This table covers 8 films that contain germanium. For each, the surface energy, minimum direct gap and ionisation energy were computed with PBE. SIESTA was used.

\begin{tabular}{lrrrrr}
\hline
crystal & crystal structure & film & surface energy (J/m²) & minimum direct gap (eV) & ionisation energy (eV) \\
\hline
Sc2GeTe4(100) & I-4m2 & 5.9 Å & 0.168 & 1.201 & 4.920 \\
GeSe2(100) & Fdd2 & 6.9 Å & 0.297 & 1.272 & 5.171 \\
Ge3C(11-20) & R3m & 3.7 Å & 0.442 & 0.662 & 4.455 \\
HfGeTe4(110) & Cmc2\_1 & 11.5 Å & 0.520 & 0.564 & 4.670 \\
BeGeAs2(11-20) & R3m & 3.9 Å & 0.618 & 1.389 & 5.336 \\
SiGeO4(010) & P2\_1/c & 6.6 Å & 0.911 & 2.758 & 8.358 \\
GeSnO4(010) & P2\_1/c & 5.0 Å & 1.108 & 1.222 & 7.452 \\
Ge2N2O(110) & Imm2 & 5.9 Å & 1.417 & 1.828 & 6.322 \\
\hline
\end{tabular}

The minimum direct gap ranges from 0.564 eV for HfGeTe4(110) to 2.758 eV for SiGeO4(010). When the crystals are compared, a higher ionisation energy is usually matched by a larger minimum direct gap. Against this tendency, the minimum direct gap of GeSnO4(010) (1.222 eV) is smaller than that of BeGeAs2(11-20) (1.389 eV), although GeSnO4(010) has a higher ionisation energy (7.452 eV against 5.336 eV). A mean minimum direct gap of 1.936 eV is obtained for the 3 crystals that contain oxygen. The remaining crystals give 1.018 eV.